We calculated shear modulus, elastic constant C11 and elastic constant C12 for 8 crystals of four elements with PET-OMAD-S, running UPET. The values follow.

| crystal | structure | shear modulus (GPa) | C11 (GPa) | C12 (GPa) |
|---|---|---|---|---|
| AlIn4SbAs4 | I-4 | 25 | 79.85 | 36 |
| Al6Sb2AsP3 | P3m1 | 32 | 111.43 | 45 |
| Zn6Cd2SeS7 | P3m1 | 27 | 105.28 | 53 |
| ScInAsN | P3m1 | 16 | 120.65 | 69 |
| Sr2CuWS6 | Fm-3m | 10 | 85.87 | 74 |
| Ti2Ta2NbSi5 | R3m | 46 | 205.94 | 89 |
| HfTa2CN2 | P3m1 | 138 | 459.40 | 152 |
| HfTaWN3 | P3m1 | 106 | 466.84 | 227 |

Where the elastic constant C11 is higher, the elastic constant C12 is mostly higher too. Al6Sb2AsP3 and Sr2CuWS6 go against this tendency. The elastic constant C11 of Al6Sb2AsP3 is 111.43 GPa and that of Sr2CuWS6 is 85.87 GPa, but the elastic constant C12 of Al6Sb2AsP3, 45 GPa, is lower than that of Sr2CuWS6, 74 GPa. Some of these crystals exist only on paper, and calculations like these do not tell whether all of them can be made.